For 8 crystals that contain nitrogen, the band gap and volume per atom were calculated with PBEsol+D3(BJ) in GPAW 26.7.0 and collected in the table below.

| crystal | structure | band gap (eV) | volume per atom (Å³) |
|---|---|---|---|
| AlGa2B3As3N3 | P-62m | 0.5 | 15.04 |
| SrN2 | I4/mmm | 0.0 | 14.38 |
| GaBPN | P-6m2 | 0.0 | 14.30 |
| ZnSnN2 | P-6m2 | 0.0 | 14.13 |
| GaInN2 | P-4m2 | 0.3 | 13.31 |
| ZnSnN2 | R3m | 0.0 | 13.18 |
| ZnGeN2 | P-6m2 | 0.0 | 12.34 |
| GaAlN2 | R3m | 2.7 | 11.03 |

The volume per atom ranged from 11.03 Å³ for GaAlN2 to 15.04 Å³ for AlGa2B3As3N3. The volume per atom and the band gap showed no evident connection among these crystals.